**Computed density and mean nearest-neighbour distance for crystals of two elements**

We calculated the density and mean nearest-neighbour distance of 9 crystals of two elements. The method was PET-OMat-S. The calculations ran in UPET 0.3.1.

| crystal | density (g/cm³) | mean nearest-neighbour distance (Å) |
|---|---|---|
| TiAl (R-3m) | 3.73 | 2.86 |
| CrPt4 (I4/m) | 18.37 | 2.74 |
| TaMo3 (Fm-3m) | 11.94 | 2.77 |
| MnZn (CsCl type) | 7.34 | 2.61 |
| FeF3 (R-3c) | 3.42 | 1.96 |
| Na3P (ReO3 type) | 0.99 | 2.75 |
| Si3Sn2 (Imm2) | 4.09 | 2.54 |
| FePt (C2/m) | 16.05 | 2.55 |
| Co6W (I4/mmm) | 10.98 | 2.48 |

The largest mean nearest-neighbour distance in the table belongs to TiAl, at 2.86 Å. The smallest belongs to FeF3, at 1.96 Å. Sort the crystals by density. The mean nearest-neighbour distance then follows no clear trend.